# Density and volume per atom of crystals of three elements

For 13 crystals of three elements, we calculated the density and volume per atom. The calculations used r2SCAN and were carried out in VASP. The mean atomic mass comes from the formula alone, not from the calculations.

\begin{tabular}{lrrr}
\hline
crystal & density (g/cm³) & mean atomic mass (u) & volume per atom (Å³) \\
\hline
LiNbSe3 (C2/c) & 5.04 & 67 & 22.21 \\
Si2GeC (P1) & 3.88 & 35 & 15.06 \\
Ta3CN2 (C2/m) & 14.81 & 97 & 10.89 \\
Al4CoNi (P4/mmm) & 4.22 & 38 & 14.80 \\
B3SbN2 (P3m1) & 4.89 & 30 & 10.30 \\
Sc3GaN4 (Cmmm) & 4.91 & 33 & 11.01 \\
Hf3CN2 (Cmmm) & 13.51 & 96 & 11.79 \\
Sb8TeSe3 (P3m1) & 6.21 & 112 & 29.81 \\
GdPtBi (half-Heusler) & 12.15 & 187 & 25.57 \\
Ru3Te5Se (Cm) & 8.11 & 113 & 23.22 \\
HfTiW4 (F-43m) & 15.21 & 160 & 17.50 \\
AlB2As3 (I-4m2) & 4.57 & 46 & 16.55 \\
SiSeS (P4/mbm) & 3.91 & 46 & 19.69 \\
\hline
\end{tabular}

The volume per atom is largest for Sb8TeSe3 (29.81 Å³) and smallest for B3SbN2 (10.30 Å³). Crystals with a larger volume per atom tend to have a higher mean atomic mass as well. The tendency does not hold for Si2GeC and Ta3CN2. Of the two, Si2GeC has the larger volume per atom, at 15.06 Å³ compared with 10.89 Å³. But its mean atomic mass of 35 u is lower than the 97 u of Ta3CN2. A similar volume per atom does not guarantee a similar mean atomic mass. Ta3CN2 and Sc3GaN4 show this, with volume per atom values of 10.89 Å³ and 11.01 Å³ but mean atomic mass values of 97 u and 33 u.